Listed: density of states near the Fermi level and longitudinal speed of sound of 6 crystals of space group Cmcm that contain boron, computed with PBEsol in VASP 6.6.1.

```
crystal  DOS within 0.2 eV of the Fermi level (states/eV per atom)  longitudinal speed of sound (km/s)
CrB                                                          0.669                                10.0
VAlB                                                         0.620                                 9.0
NiB                                                          0.282                                 7.7
NbB                                                          0.235                                 8.6
AlMoB                                                        0.229                                 8.1
AlWB                                                         0.203                                 6.5
```

Where the longitudinal speed of sound is higher, the density of states near the Fermi level is usually higher as well. The trend is not followed by NbB and NiB. The longitudinal speed of sound of NbB is higher (8.6 km/s, against 7.7 km/s for NiB), while the density of states near the Fermi level of NbB, at 0.235 states/eV per atom, is lower than the 0.282 states/eV per atom of NiB.